The following data cover 11 crystals of space group R3. For each, the table gives the minimum direct gap, mean nearest-neighbour distance and effective electron mass, calculated with LDA in SIESTA.

```json
[
  {"crystal": "TaNbAg2O6", "minimum direct gap (eV)": 1.5, "mean nearest-neighbour distance (Å)": 2.03, "electron mass (mₑ)": 0.46},
  {"crystal": "NaLiBi2O6", "minimum direct gap (eV)": 0.6, "mean nearest-neighbour distance (Å)": 2.11, "electron mass (mₑ)": 0.47},
  {"crystal": "SnSb2O6", "minimum direct gap (eV)": 1.8, "mean nearest-neighbour distance (Å)": 2.05, "electron mass (mₑ)": 1.46},
  {"crystal": "YGa2InO6", "minimum direct gap (eV)": 2.7, "mean nearest-neighbour distance (Å)": 1.98, "electron mass (mₑ)": 0.27},
  {"crystal": "MgZnSi2O6", "minimum direct gap (eV)": 5.1, "mean nearest-neighbour distance (Å)": 1.81, "electron mass (mₑ)": 0.39},
  {"crystal": "Al3GaO6", "minimum direct gap (eV)": 5.1, "mean nearest-neighbour distance (Å)": 1.86, "electron mass (mₑ)": 0.40},
  {"crystal": "AlInO3", "minimum direct gap (eV)": 2.6, "mean nearest-neighbour distance (Å)": 1.94, "electron mass (mₑ)": 0.28},
  {"crystal": "KNaNb2O6", "minimum direct gap (eV)": 2.0, "mean nearest-neighbour distance (Å)": 2.05, "electron mass (mₑ)": 0.60},
  {"crystal": "Sc2GaInS6", "minimum direct gap (eV)": 0.9, "mean nearest-neighbour distance (Å)": 2.47, "electron mass (mₑ)": 0.48},
  {"crystal": "NaLiTa2O6", "minimum direct gap (eV)": 3.3, "mean nearest-neighbour distance (Å)": 1.97, "electron mass (mₑ)": 2.35},
  {"crystal": "Zn6TeSe5", "minimum direct gap (eV)": 1.2, "mean nearest-neighbour distance (Å)": 2.45, "electron mass (mₑ)": 0.09}
]
```

Among these crystals the mean nearest-neighbour distance is largest for Sc2GaInS6 and smallest for MgZnSi2O6, with values of 2.47 Å and 1.81 Å. As a rule, crystals with a larger minimum direct gap have a smaller mean nearest-neighbour distance, though the tendency is not strict. KNaNb2O6 and TaNbAg2O6 show an exception. The minimum direct gap is larger for KNaNb2O6 (2.0 eV, against 1.5 eV for TaNbAg2O6), yet the mean nearest-neighbour distance of KNaNb2O6 is larger: 2.05 Å against 2.03 Å.